Calculated bulk modulus and volume per atom for a set of crystals that contain titanium

For 12 crystals that contain titanium, the bulk modulus and volume per atom listed in the table are results of calculations carried out with the unnamed plane-wave code at the PBEsol level.

```
crystal            structure  bulk modulus (GPa)  volume per atom (Å³)
TiTaSi4                 P2/c                 174                14.041
TiAl4Cu               I4/mmm                  83                18.218
TiNb2CN2                Amm2                 293                10.518
TiNbAl12W2              Pmmm                 138                15.161
Ba2ZrTiSe6             Fm-3m                  66                26.358
Ti3NbSi4                Pmm2                 155                14.845
TiVC                  P4/nmm                 220                11.368
BaTiSe3     cubic perovskite                  67                24.816
BaTiO3      cubic perovskite                 180                12.513
Ti3WSi4                 Pmm2                 164                14.489
Ti3CN2                 P-3m1                 289                 9.490
Ti3Cu2Mo               P-3m1                 158                14.373
```

- The data suggest that the volume per atom is generally smaller in crystals whose bulk modulus is higher.
- One pair that goes against it is TiNb2CN2 and Ti3CN2. Although TiNb2CN2 has the higher bulk modulus, 293 GPa compared with 289 GPa, its volume per atom of 10.518 Å³ is larger than the 9.490 Å³ of Ti3CN2.
- At one end of the range of volumes per atom stands Ba2ZrTiSe6 with 26.358 Å³, at the other Ti3CN2 with 9.490 Å³.
- Averaged over the 3 crystals that contain barium, the volume per atom is 21.229 Å³, while the other crystals average 13.611 Å³.